We use LAMMPS to calculate, with Stillinger-Weber, the mean nearest-neighbour distances of 16 crystals of three elements. The table collects the results. The formula gives the mean atomic mass directly, independent of the calculations.

```
crystal    structure  mean nearest-neighbour distance (Å)  mean atomic mass (u)
Cd3HgTe4        P3m1                               2.8020                   131
ZnHg4Te5          P1                               2.7361                   151
Hg3Te2Se      C222_1                               2.6976                   156
ZnCd5Se6          C2                               2.6610                    92
Cd3Hg2Se5      I-4m2                               2.6235                   113
Zn6Te5Se       P-4m2                               2.6003                    92
Cd5Se4S          R3m                               2.5883                    91
Zn3Te2Se        P3m1                               2.5514                    88
Cd5Se2S3         R3m                               2.5465                    82
Zn3CdSe4        Pmm2                               2.4745                    78
Zn3CdSe4        P3m1                               2.4683                    78
ZnHg2S3         Imm2                               2.4102                    94
Zn4Se3S         Amm2                               2.4064                    66
Zn3SeS2           R3                               2.3728                    57
Zn3SeS2          R3m                               2.3645                    57
Zn6SeS5         P3m1                               2.3494                    53
```

On the whole, the crystals with the larger mean nearest-neighbour distance also have the higher mean atomic mass. Zn3Te2Se and ZnHg2S3 break the tendency. The mean nearest-neighbour distance is larger for Zn3Te2Se (2.5514 Å, against 2.4102 Å), while the mean atomic mass is lower for Zn3Te2Se (88 u, against 94 u). Compare also Cd3HgTe4 and Hg3Te2Se: the mean nearest-neighbour distance is 2.8020 Å for Cd3HgTe4 and 2.6976 Å for Hg3Te2Se, so Cd3HgTe4 has the larger mean nearest-neighbour distance. The mean atomic mass, however, is lower for Cd3HgTe4 (131 u) than for Hg3Te2Se (156 u). The mean nearest-neighbour distance is largest for Cd3HgTe4 and smallest for Zn6SeS5: 2.8020 Å against 2.3494 Å.